Using SevenNet with SevenNet-l3i5, we computed the substitution energy, distance to the site's neighbours and change in volume per atom for a set of 10 iron-doped crystals, listed in the table that follows.

| crystal | crystal structure | defect | substitution energy (eV) | mean distance to neighbours (Å) | change in volume (%) |
|---|---|---|---|---|---|
| TiAl2 | I4_1/amd | Fe-doped, cell of 24 atoms | 0.58 | 2.76 | −1.5 |
| CdTe | zinc blende | Fe-doped, cell of 32 atoms | 1.58 | 2.72 | −1.2 |
| TaNbAl6 | C2/m | Fe-doped, cell of 24 atoms | 1.11 | 2.80 | −1.2 |
| Ni3Pt | Cu3Au type | Fe-doped, cell of 32 atoms | −0.20 | 2.56 | −0.2 |
| TiAlNi2 | Heusler | Fe-doped, cell of 32 atoms | 1.70 | 2.54 | −0.2 |
| CoSi2 | R-3m | Fe-doped, −2.25% biaxial strain in the (111) plane, cell of 24 atoms | 0.04 | 2.31 | −0.1 |
| MnNi6Pt | Fm-3m | Fe-doped, cell of 32 atoms | −0.11 | 2.53 | −0.1 |
| NbNiSi | half-Heusler | Fe-doped, cell of 24 atoms | −0.35 | 2.43 | 0.0 |
| Co3NiB2 | Cmmm | Fe-doped, cell of 36 atoms | −0.19 | 2.48 | 0.1 |
| Cr2CuSe4 | spinel | Fe-doped, cell of 28 atoms | 0.41 | 2.41 | 1.5 |

At the top of the range, the change in volume per atom of Fe-doped Cr2CuSe4 is largest, at 1.5 %. At the bottom sits Fe-doped TiAl2, with −1.5 %. As a rule, though not without exceptions, a crystal with a larger change in volume per atom in this table has a smaller distance to the site's neighbours. An exception to this trend shows up with Fe-doped Co3NiB2 and Fe-doped CoSi2. Although Fe-doped Co3NiB2 has the larger change in volume per atom of the two (0.1 % against −0.1 %), its distance to the site's neighbours is larger, at 2.48 Å against 2.31 Å. The mean change in volume per atom is −1.0 % among the 3 crystals that contain aluminium and 0.0 % among the rest.